Calculations with LDA in SIESTA yield the maximum atomic spin moment and density of states near the Fermi level of the 12 point defects in crystals that contain manganese in the table. Before these calculations, the structures were relaxed with PBE.

| crystal | crystal structure | defect | max. spin moment of an atom (μB) | DOS within 0.4 eV of the Fermi level (states/eV per atom) |
|---|---|---|---|---|
| MnO | rock salt | Au-doped, cell of 32 atoms | 4.44 | 0.44 |
| VMnB4 | Pmmm | Mn vacancy, cell of 23 atoms | 1.86 | 0.43 |
| SrMn2As2 | P-3m1 | As-on-Mn antisite, −1.6% biaxial strain in the (0001) plane, cell of 30 atoms | 3.70 | 0.39 |
| Mn3P2 | C2/m | Mn vacancy (11-fold site), cell of 29 atoms | 2.41 | 0.97 |
| MnB2 | P6/mmm | B interstitial, cell of 25 atoms | 2.16 | 0.40 |
| Mn2ZnSe4 | spinel | Mn-on-Zn antisite, cell of 28 atoms | 4.19 | 0.55 |
| Mn2AlInGe2 | P4mm | 25% Si | 1.96 | 0.63 |
| Mn2HgSn | Pmmm | Zn-doped, cell of 32 atoms | 3.53 | 0.75 |
| MnGa4 | Im-3m | Ga interstitial, cell of 31 atoms | 1.41 | 0.47 |
| MnFeNi2 | P4/mmm | 25% Cu | 3.10 | 1.07 |
| MnFe2Ni7Pd2 | Pm | 7.14% Al | 3.36 | 0.88 |
| MnZn | CsCl type | Cd-doped, cell of 32 atoms | 3.42 | 0.69 |

No evident pattern links the maximum atomic spin moment to the density of states near the Fermi level among these crystals. At the extremes of density of states near the Fermi level stand MnFeNi2 with 25% Cu with 1.07 states/eV per atom and the As-on-Mn antisite in SrMn2As2 with 0.39 states/eV per atom.